Here we look at 18 films with (001) faces. The table shows their work function, surface energy and mean nearest-neighbour distance. We calculated these values with r2SCAN, using the unnamed plane-wave code.

| crystal | crystal structure | film | work function (eV) | surface energy (J/m²) | mean nearest-neighbour distance (Å) |
|---|---|---|---|---|---|
| ZrAg(001) | P4/nmm | 6.5 Å | 3.900 | 2.6 | 2.8819 |
| Nb2W(001) | I4/mmm | 4.9 Å | 3.511 | 2.6 | 2.7083 |
| Ni(001) | fcc | 10.6 Å | 4.980 | 2.6 | 2.4266 |
| HfVN2(001) | Pmmn | 15.3 Å | 3.772 | 2.6 | 2.1233 |
| NbPt8(001) | I4/mmm | 7.8 Å | 5.282 | 2.3 | 2.6919 |
| Zr2Cu(001) | I4/mmm | 11.0 Å | 3.848 | 2.3 | 2.8157 |
| IrO2(001) | Pa-3 | 7.3 Å | 5.525 | 2.1 | 1.9376 |
| NiSi(001) | Pnma | 11.3 Å | 4.502 | 2.1 | 2.2611 |
| Ti(001) | fcc | 14.2 Å | 4.029 | 1.8 | 2.8263 |
| Pd(001) | fcc | 13.7 Å | 5.110 | 1.7 | 2.7526 |
| NiRhAs(001) | P4/nmm | 12.2 Å | 4.369 | 1.6 | 2.4040 |
| AuO(001) | C2/c | 7.7 Å | 5.910 | 1.2 | 1.9849 |
| HfNbO4(001) | I4_1/a | 5.2 Å | 3.663 | 1.1 | 1.9482 |
| GaPt(001) | P2_13 | 7.5 Å | 4.705 | 1.1 | 2.5375 |
| Y(001) | fcc | 5.0 Å | 2.575 | 1.0 | 3.4203 |
| La(001) | fcc | 7.7 Å | 2.729 | 0.7 | 3.5219 |
| Ca2InN(001) | Cmcm | 10.0 Å | 3.310 | 0.7 | 2.4906 |
| AuSn4(001) | Ccce | 6.5 Å | 4.166 | 0.4 | 2.7014 |

Does the work function depend on the surface energy here? The table gives no clear sign of it.